**Calculated electron affinity, ionisation energy and band gap of films with (311) faces**

The table lists the electron affinity, ionisation energy and band gap of 8 films with (311) faces. All values were calculated with PBEsol in Quantum ESPRESSO.

```
crystal,crystal structure,film,electron affinity (eV),ionisation energy (eV),band gap (eV)
NaLi9O5(311),–,"14 Å, Na at the surface",1.3,2.9,1.6
Li9CuO5(311),–,"14 Å, Cu at the surface",1.3,3.3,1.9
Na2Te(311),antifluorite,8.7 Å,2.5,3.9,1.4
Li2O(311),antifluorite,13.8 Å,1.5,4.2,2.7
Sn(311),diamond,"11.8 Å, H-capped",4.2,4.7,0.5
Li9AgO5(311),–,"14 Å, Ag at the surface",3.7,4.8,1.1
Si(311),diamond,"9.8 Å, H-capped",3.8,5.0,1.2
CaCl2(311),fluorite,10.0 Å,2.8,8.0,5.1
```

By ionisation energy, CaCl2(311) comes out on top with 8.0 eV and NaLi9O5(311) at the bottom with 2.9 eV. Ordering the crystals by rising ionisation energy puts them roughly in order of rising electron affinity too.

The tendency does not hold for CaCl2(311) and Sn(311). With 8.0 eV, CaCl2(311) has a higher ionisation energy than Sn(311) (4.7 eV), while its electron affinity, 2.8 eV, is smaller than that of Sn(311) (4.2 eV). Averaged over the 4 crystals that contain oxygen, the ionisation energy is 3.8 eV. For the others it is 5.4 eV.